Results for crystals that contain antimony: band gaps

HSEsol calculations in the unnamed plane-wave code gave the band gaps listed here for 9 crystals that contain antimony. The structures used here came from an earlier relaxation with PBE. The mean atomic mass came from the formula, not from the calculations.

| crystal | structure | band gap (eV) | mean atomic mass (u) |
|---|---|---|---|
| Li7SbO6 | R3 | 5.17 | 19.0 |
| TaSbO5 | I4mm | 3.43 | 54.7 |
| FeSbO3 | R3c | 3.35 | 45.1 |
| NiSbO3 | R3 | 2.54 | 45.7 |
| Al3Ga2Sb2As3 | R3m | 0.51 | 68.9 |
| In2SbP | R3m | 0.00 | 95.6 |
| Al3Ga2Sb2N3 | R3m | 0.00 | 50.6 |
| Al2B2Sb3As | R3m | 0.00 | 64.5 |
| Al2In6SbN7 | Cm | 0.00 | 60.2 |

Of the crystals listed, 4 contain oxygen. Their mean band gap was 3.62 eV, that of the others 0.10 eV. On the whole, a larger band gap went with a lower mean atomic mass in this table. The comparison of Al3Ga2Sb2As3 with Al3Ga2Sb2N3 ran the other way. With 0.51 eV against 0.00 eV, Al3Ga2Sb2As3 had the larger band gap, yet its mean atomic mass of 68.9 u was higher than the 50.6 u of Al3Ga2Sb2N3.